**Calculated band gaps of crystals that contain sodium**

Using PBE as implemented in VASP, the band gaps were computed for 8 crystals that contain sodium. The table summarizes these values. The crystal structures were relaxed beforehand with a different method, PBEsol. While the other quantities were calculated, the mean atomic mass is obtained simply from the formula.

| crystal | structure | mean atomic mass (u) | band gap (eV) |
|---|---|---|---|
| NaLaHf2O6 | P4/mmm | 61.49 | 3.6 |
| NaLaTi2O6 | P4/mmm | 35.36 | 2.0 |
| NaPdPb | Fmmm | 112.20 | 0.0 |
| Na4IrO4 | I4/m | 38.69 | 0.0 |
| NaMnP | P4/nmm | 36.30 | 0.0 |
| NaLaZr2O6 | P4/mmm | 44.03 | 3.2 |
| NaLaZn2Ag2 | Cm | 84.73 | 0.0 |
| Na2Ge2Se5 | Cmcm | 65.12 | 1.6 |

- A clear trend appears in the series NaLaTi2O6 2.0 eV, NaLaZr2O6 3.2 eV, NaLaHf2O6 3.6 eV. Here a single element moves down its group, and the band gap becomes larger each time.
- Sorting the crystals by mean atomic mass reveals no consistent pattern in their band gap.
- If the table is divided into the 4 crystals that contain lanthanum and the others, the mean band gap of the two groups is 2.2 eV and 0.4 eV respectively.